### Sheets that contain molybdenum: effective hole mass and band gap

The following table gives effective hole mass and band gap for 6 sheets that contain molybdenum. The values were obtained from LDA calculations performed with GPAW 26.7.0. The structures used here are those obtained from an earlier relaxation with PBE+D3(BJ).

```
crystal,form,hole mass (mₑ),band gap (eV)
Mo2TeSeS2,2 layers,1.38,0.378
Mo2Se3S,3 layers,0.96,0.770
WMoS4,3 layers,0.74,0.932
MoSe2,single layer,0.66,1.529
WMo2Se2S4,single layer,0.55,1.715
W2MoSe2S4,single layer,0.52,1.756
```

The order of the entries by band gap is that by effective hole mass, read backwards. In terms of effective hole mass, Mo2TeSeS2 (1.38 mₑ) and W2MoSe2S4 (0.52 mₑ) mark the two ends of the range.